I ran HLE17 calculations in VASP for 10 crystals that contain gallium, and the table gives the resulting minimum direct gaps. Before these runs, the structures had already been relaxed with r2SCAN. Unlike the other columns, the mean atomic mass came from the formula alone.

```
crystal,structure,mean atomic mass (u),minimum direct gap (eV)
Li2GaInS4,I-4,40.8,3.348
K2GaInS4,I-4,48.9,2.885
Mg2GaAgSe4,I-42m,67.8,2.318
Al3GaInP5,R3m,42.0,1.741
Al3Ga2As3P2,R3m,50.7,1.683
AlGa2In2P5,R3m,55.1,1.271
Al2GaSbAs2,I-4m2,65.9,1.145
GaCuSe2,I-42d,72.8,0.892
GaIn3P4,P3m1,67.3,0.860
Ga2BSbAs2,P3m1,70.3,0.837
```

Crystals with a larger minimum direct gap mostly had a lower mean atomic mass. One exception was Mg2GaAgSe4: its minimum direct gap was larger than that of AlGa2In2P5 (2.318 eV against 1.271 eV), yet its mean atomic mass was higher (67.8 u against 55.1 u). In terms of minimum direct gap, Li2GaInS4 was at the top with 3.348 eV and Ga2BSbAs2 at the bottom with 0.837 eV.